## Point defects in crystals that contain scandium: outward shift of the neighbours and maximum shift of a host atom

For each of 12 point defects in crystals that contain scandium, the table gives outward shift of the neighbours and maximum shift of a host atom. Values are results of PBEsol calculations carried out with VASP 6.6.1.

\begin{tabular}{lrrrr}
\hline
crystal & crystal structure & defect & mean outward shift of neighbours (Å) & max. shift of a host atom (Å) \\
\hline
YSc2InN4 & R-3m & In-on-Sc antisite, cell of 32 atoms & 0.053 & 0.1 \\
ScInO3 & R32 & Sc vacancy, cell of 39 atoms & 0.204 & 0.3 \\
ScGaIn4N6 & C2/m & N vacancy (next to 1 Ga, 3 In and 2 Sc), cell of 23 atoms & 0.013 & 0.1 \\
ScInN2 & R-3m & N vacancy (next to 6 In), cell of 31 atoms & 0.009 & 0.0 \\
ScNiSb & half-Heusler & Sc-on-Ni antisite, cell of 24 atoms & 0.163 & 0.3 \\
ScGaIn2N4 & P3m1 & Sc vacancy, cell of 31 atoms & 0.209 & 0.2 \\
Sc3In & Cu3Au type & In vacancy, cell of 31 atoms & 0.023 & 0.0 \\
ScAlCu2O4 & P2/m & Sc-on-Cu antisite (6-fold site), cell of 32 atoms & 0.128 & 0.2 \\
Sc3Al2N5 & R-3m & N vacancy (site 1 of 3), cell of 39 atoms & 0.063 & 0.1 \\
ScAlGa2O6 & Cm & Sc-on-Ga antisite (site 2 of 2), cell of 30 atoms & 0.058 & 0.2 \\
Li2ScAg2 & C2/m & Li-on-Ag antisite, cell of 30 atoms & 0.025 & 0.2 \\
ScAlInN3 & P3m1 & N vacancy (next to 3 In and 1 Sc), cell of 47 atoms & -0.086 & 0.1 \\
\hline
\end{tabular}

In general, the maximum shift of a host atom is larger where the outward shift of the neighbours is larger. The relation is a tendency, not a rule. The tendency does not hold for the In vacancy in Sc3In compared with the N vacancy in ScAlInN3. With a larger outward shift of the neighbours (0.023 Å, against -0.086 Å for the N vacancy in ScAlInN3), the In vacancy in Sc3In has a smaller maximum shift of a host atom, 0.0 Å against 0.1 Å.